## Crystals that contain titanium: effective hole mass and minimum direct gap

For 6 crystals that contain titanium, effective hole mass and minimum direct gap were calculated with LDA using GPAW and are tabulated below. Geometries come from a prior relaxation with PBE+D3(BJ). The mean atomic mass requires no calculation, only the formula.

| crystal | hole mass (mₑ) | mean atomic mass (u) | minimum direct gap (eV) |
|---|---|---|---|
| TiSn4S10 (P-3m1) | 1.224 | 56 | 0.49 |
| TiSn2S6 (P-3m1) | 0.892 | 53 | 0.50 |
| ZrTiN2Cl2 (P2/m) | 0.780 | 40 | 1.52 |
| HfTiI8 (C2) | 0.588 | 124 | 0.98 |
| ZrTiI8 (C2) | 0.586 | 115 | 1.00 |
| HfTiI8 (P2) | 0.540 | 124 | 1.04 |

The effective hole mass is largest for TiSn4S10 (1.224 mₑ) and smallest for HfTiI8 (P2) (0.540 mₑ). In most cases a crystal with a higher mean atomic mass has a smaller effective hole mass. TiSn4S10 is an exception: its mean atomic mass is higher than that of ZrTiN2Cl2 (56 u against 40 u), yet its effective hole mass is larger (1.224 mₑ against 0.780 mₑ).